Using VASP with PBEsol, we calculated the maximum zone-centre phonon frequency without LO shift and effective hole mass of 8 crystals that contain scandium. The table summarizes the values.

```
crystal,structure,"max. phonon at Γ, no LO shift (cm⁻¹)",hole mass (mₑ)
ScNiAs,half-Heusler,271.37,0.31
Y2ScInN4,I-4m2,478.25,0.42
Sc2O3,P-3m1,558.35,0.79
YSc3In2N6,C2/m,601.76,0.50
MgScGaO4,R3m,662.16,1.44
ScAlO3,R-3,724.36,1.07
ScAl2InO6,P-3m1,774.18,1.57
ScAlBi2O6,P-6m2,792.50,1.40
```

In most cases, a higher maximum zone-centre phonon frequency without LO shift goes together with a larger effective hole mass. Comparing YSc3In2N6 with Sc2O3 shows an exception. The maximum zone-centre phonon frequency without LO shift of YSc3In2N6 is higher (601.76 cm⁻¹ against 558.35 cm⁻¹), while its effective hole mass is smaller (0.50 mₑ against 0.79 mₑ). At the upper end of the maximum zone-centre phonon frequency without LO shift values is ScAlBi2O6, with 792.50 cm⁻¹. At the lower end is ScNiAs, with 271.37 cm⁻¹.